# Change in volume per atom and distance to the site's neighbours across point defects in crystals that contain gallium

The table below lists the change in volume per atom and distance to the site's neighbours of 16 point defects in crystals that contain gallium, all calculated with PET-OMat-S in UPET.

| crystal | crystal structure | defect | change in volume (%) | mean distance to neighbours (Å) |
|---|---|---|---|---|
| Ga2FeNi5N2 | I4/mmm | 10% In | 5.99 | 2.42 |
| GaP | zinc blende | Ca-doped, cell of 32 atoms | 3.23 | 2.69 |
| GaFe3O6 | R3 | Pb-doped, cell of 40 atoms | 2.91 | 2.20 |
| Al5GaN6 | Cm | 16.7% C | 2.71 | 2.00 |
| AlGa5Sb5As | Cm | 10% Sn | 2.46 | 2.81 |
| Al3Ga5N8 | Cm | In-doped, cell of 32 atoms | 2.11 | 2.12 |
| Ga4FeAgSe8 | C2 | Bi-doped, cell of 28 atoms | 2.02 | 2.79 |
| Ga3AlN4 | P3m1 | Pb-doped, +3% biaxial strain in the (0001) plane, cell of 32 atoms | 1.97 | 2.20 |
| AlGaIn2O6 | P-6m2 | 5.56% F | 1.94 | 2.11 |
| GaAs | zinc blende | Cl-doped, cell of 54 atoms | 1.24 | 2.77 |
| Al2Ga4As3P3 | P3m1 | Ge-doped, cell of 36 atoms | 0.92 | 2.45 |
| Ga2Te5 | I4/m | Pb-doped, cell of 56 atoms | 0.87 | 3.06 |
| Ga2Ag2TeS3 | C2 | Ge-doped, cell of 32 atoms | 0.60 | 2.45 |
| GaInP2 | P-4m2 | Cd-doped, cell of 32 atoms | −0.10 | 2.55 |
| Al5Ga2As7 | C2 | Zn-doped, cell of 28 atoms | −0.11 | 2.48 |
| Zr5Ga2C3 | R-3m | Ti-doped, cell of 30 atoms | −1.06 | 2.33 |

As far as this table goes, knowing the distance to the site's neighbours of a crystal tells one little about its change in volume per atom.